# Worked example: surface energy and mean nearest-neighbour distance of films that contain hafnium

This table gives calculated values of surface energy and mean nearest-neighbour distance for 9 films that contain hafnium. The calculations were done with SevenNet-l3i5 in SevenNet.

```
crystal,crystal structure,film,surface energy (J/m²),mean nearest-neighbour distance (Å)
HfSi(100),Pnma,10.2 Å,2.24,2.58
HfNbCN(11-20),P3m1,6.2 Å,2.43,2.12
HfCu2P2(0001),P-3m1,12.1 Å,0.63,2.34
ZrHfN2(010),C2/m,7.9 Å,1.96,2.17
HfTi2N3(001),Immm,4.6 Å,2.63,2.10
Hf4C3N(11-20),R-3m,4.9 Å,3.17,2.21
ZrHfO4(010),Pc,10.1 Å,1.60,2.07
HfTiSi2(010),Pmc2_1,15.4 Å,2.12,2.52
HfSnO4(010),Pnc2,9.8 Å,1.70,2.02
```

The largest mean nearest-neighbour distance in this table is that of HfSi(100), 2.58 Å, while the smallest is that of HfSnO4(010), 2.02 Å. Knowing the mean nearest-neighbour distance of a crystal in this table tells us little about its surface energy.